## Crystals of two elements: mean nearest-neighbour distance, elastic constant C12 and density

The table lists the mean nearest-neighbour distance, elastic constant C12 and density of 9 crystals of two elements, all calculated with MACE-MPA-0 in MACE.

```
crystal     structure  mean nearest-neighbour distance (Å)  C12 (GPa)  density (g/cm³)
TcW3            Pm-3n                                 2.56      239.4             17.5
VPt3       Cu3Au type                                 2.77      197.2             17.5
Co2Ir       CdI2 type                                 2.51      178.5             13.8
ThRu2     cubic Laves                                 2.87      168.3             12.7
Hg2Sn    antifluorite                                 3.07       26.6              9.7
NbNi4            I4/m                                 2.52      153.8              8.9
CsHg2     cubic Laves                                 3.65        5.5              7.6
CdF2         fluorite                                 2.38       56.0              6.0
CuSe         P4_2/mmc                                 2.42       24.4              5.6
```

On the whole, the elastic constant C12 is higher where the density is higher, although the rule is not strict. One exception is Hg2Sn, which has a higher density than NbNi4 (9.7 g/cm³ against 8.9 g/cm³) but a lower elastic constant C12 (26.6 GPa against 153.8 GPa). Among these crystals, CsHg2 has the lowest elastic constant C12, 5.5 GPa, and TcW3 the highest, 239.4 GPa.